The table holds calculated distance to the site's neighbours and change in volume per atom for 8 point defects in crystals that contain silicon. The method was PBEsol, and the program was VASP 6.6.1.

\begin{tabular}{lrrrr}
\hline
crystal & crystal structure & defect & mean distance to neighbours (Å) & change in volume (\%) \\
\hline
KLaSiS4 & P2\_1/m & Y-doped, cell of 28 atoms & 2.780 & -0.95 \\
Si3GeSn2 & P3m1 & 12.5\% Bi & 2.757 & 1.25 \\
Si3Sn & P3m1 & Bi-doped, cell of 36 atoms & 2.656 & 0.64 \\
VPtSi & half-Heusler & 12.5\% Al & 2.537 & 0.36 \\
Si2GeC & P-4m2 & Sb-doped, cell of 32 atoms & 2.479 & 1.96 \\
Si3Ge2 & R-3m & P-doped, cell of 30 atoms & 2.397 & -0.21 \\
MgSiN2 & Pna2\_1 & Ga-doped, cell of 32 atoms & 1.915 & 1.98 \\
ZnSiN2 & R3m & 25\% C, −1.2\% biaxial strain in the (0001) plane & 1.784 & 2.33 \\
\hline
\end{tabular}

Crystals with a larger distance to the site's neighbours mostly have a smaller change in volume per atom. Not every pair follows the trend. Take Si3GeSn2 with 12.5% Bi and P-doped Si3Ge2, with a distance to the site's neighbours of 2.757 Å and 2.397 Å. The change in volume per atom values are 1.25 % and -0.21 %. So the change in volume per atom of Si3GeSn2 with 12.5% Bi is larger, against the trend.